Change in volume per atom and distance to the site's neighbours of point defects in crystals that contain oxygen, calculated values

For 17 point defects in crystals that contain oxygen, the change in volume per atom and distance to the site's neighbours listed here were obtained from calculations with PBEsol, carried out in the unnamed code.

```
crystal      crystal structure                      defect  change in volume (%)  mean distance to neighbours (Å)
LiTaO3                     R3c  Ni-doped, cell of 40 atoms                -2.259                            1.900
GaInCu2O4                 Pmma  Sn-doped, cell of 32 atoms                 3.709                            2.117
ScTaO4                    P2/c                      25% Ir                -0.528                            1.967
TiO2                      Pbcn                    12.5% Ga                 0.401                            1.990
ScVO4                   I4_1/a  Bi-doped, cell of 24 atoms                 4.031                            2.011
KNbO3                     P4mm  Hf-doped, cell of 30 atoms                 1.162                            2.075
WO3                     P6/mmm                    16.7% Ag                 0.925                            1.990
BiFeO3                     R3c  As-doped, cell of 40 atoms                 2.363                            2.089
BaO                  NiAs type                    6.25% Br                 4.630                            3.037
CrReO4                   P-43m  Bi-doped, cell of 48 atoms                 3.269                            2.381
Co2CuBiO4                 C2/m  Pd-doped, cell of 32 atoms                 0.328                            2.196
Sr2TiGeO6                Fm-3m  Cl-doped, cell of 40 atoms                 3.809                            2.262
Ta2O5                     Pmmn                    6.25% Al                -0.919                            1.916
CdSnO3                    Pnma                    8.33% Se                 7.631                            2.515
Al2CoO4                 spinel  Cu-doped, cell of 56 atoms                -0.027                            1.986
Ga2O3                     C2/m                      25% Ni                -2.625                            1.954
Cd2H2BrClO2               P3m1                       25% S                -0.695                            2.730
```

The values of distance to the site's neighbours lie between 1.900 Å, found for Ni-doped LiTaO3, and 3.037 Å, found for BaO with 6.25% Br. As a rule, the distance to the site's neighbours and the change in volume per atom rise together in this table, although individual crystals may depart from this. The tendency does not hold for Cd2H2BrClO2 with 25% S and Bi-doped ScVO4. With a distance to the site's neighbours of 2.730 Å, Cd2H2BrClO2 with 25% S lies above Bi-doped ScVO4 at 2.011 Å, yet the change in volume per atom of Cd2H2BrClO2 with 25% S is smaller, with -0.695 % against 4.031 %.